The table lists the bulk modulus, shear modulus and density of 13 crystals of space group C2, calculated with MACE-MPA-0 in MACE 0.3.16.

| crystal | bulk modulus (GPa) | shear modulus (GPa) | density (g/cm³) |
|---|---|---|---|
| ZnAl2P2I2 | 20.42 | 12.57 | 3.49 |
| Al2GaIn2As5 | 62.79 | 26.58 | 4.69 |
| MgZn4CdS6 | 64.55 | 25.82 | 3.79 |
| Sc2B2S5O | 68.28 | 27.65 | 2.78 |
| MgZn3Si4O12 | 79.50 | 51.42 | 3.75 |
| YInGe2O7 | 120.11 | 43.14 | 5.01 |
| LaYTa2O8 | 138.11 | 61.22 | 7.44 |
| ScAlSi2O7 | 166.84 | 73.67 | 3.37 |
| ZrTaSi2Ge2 | 170.68 | 106.67 | 8.10 |
| ZrWO5 | 171.20 | 61.73 | 5.60 |
| SiGe3Sn2N8 | 173.61 | 71.62 | 5.61 |
| YAl4GaN6 | 207.88 | 87.04 | 4.95 |
| Ta3Si5Ge | 236.88 | 151.39 | 9.48 |

Ta3Si5Ge has the highest density in the table, at 9.48 g/cm³, while Sc2B2S5O has the lowest, at 2.78 g/cm³. As a rule, though not always, a higher bulk modulus comes with a higher density. The tendency does not hold for ScAlSi2O7 and Al2GaIn2As5. Although ScAlSi2O7 has a higher bulk modulus (166.84 GPa, against 62.79 GPa for Al2GaIn2As5), its density of 3.37 g/cm³ is lower than the 4.69 g/cm³ of Al2GaIn2As5. Among the 3 crystals that contain tantalum, the density averages 8.34 g/cm³. Among the remaining crystals it averages 4.30 g/cm³.